# Calculated surface energy and minimum direct gap for films that contain vanadium

For 9 films that contain vanadium, the surface energy and minimum direct gap were calculated with PBEsol using VASP 6.6.1, and the table gives the results.

| crystal | crystal structure | film | surface energy (J/m²) | minimum direct gap (eV) |
|---|---|---|---|---|
| VGaS4(110) | Cmcm | 16.9 Å | 0.8 | 0.6 |
| V2O5(010) | Pmmn | 17.5 Å | 0.7 | 1.5 |
| VGaC2(11-20) | R3m | 6.6 Å | 2.0 | 0.7 |
| TaVO5(001) | P2_1/m | 12.4 Å | 0.7 | 0.7 |
| TaVCdO6(010) | Cm | 5.5 Å | 0.8 | 2.0 |
| MgV2O6(010) | C2/m | 6.9 Å | 0.5 | 2.7 |
| NaVO3(001) | C2/c | 5.5 Å | 0.4 | 3.2 |
| BiVO4(001) | I4_1/a | 11.6 Å | 0.4 | 2.1 |
| Sr2ScVO6(100) | I4/m | 11.1 Å | 0.9 | 1.7 |

As the surface energy increases, the minimum direct gap mostly decreases. Sr2ScVO6(100) and TaVO5(001) run against this tendency: Sr2ScVO6(100) has the higher surface energy (0.9 J/m² against 0.7 J/m²), yet its minimum direct gap is larger, 1.7 eV against 0.7 eV.